For 14 crystals that contain selenium, the table lists band gaps as calculated at the PBE level in Quantum ESPRESSO 7.5. Structural relaxation was done separately, with r2SCAN+D3(BJ), before these runs. The mean atomic mass column comes from the formula alone, not from the calculations. With PBE, calculated band gaps usually come out smaller than the measured values.

```
crystal         structure  mean atomic mass (u)  band gap (eV)
WSeS               P6_3mc                  98.3          0.938
Bi5Sb3Se12             Pm                 117.9          0.898
ScSbTe2Se          P2_1/m                 100.2          0.782
ScSbTeSe2             R3m                  90.5          0.714
Bi2TeSe2             R-3m                 140.7          0.700
Sc4Sb3AsTe4Se8        R3m                  88.1          0.490
Sc2SbAsTe2Se4          Pm                  85.8          0.391
Sc4SbAs3Te4Se8        R3m                  83.4          0.353
MoSeS               P-3m1                  69.0          0.155
PtSnSe4             P-3m1                 104.9          0.000
TiSnSe4             P-3m1                  80.4          0.000
Sb8TeSe3             P3m1                 111.5          0.000
Nb2W2TeSe2S5           Pm                  83.3          0.000
Bi8TeSe3             P3m1                 169.7          0.000
```

The mean atomic mass and the band gap do not follow each other in any clear way here.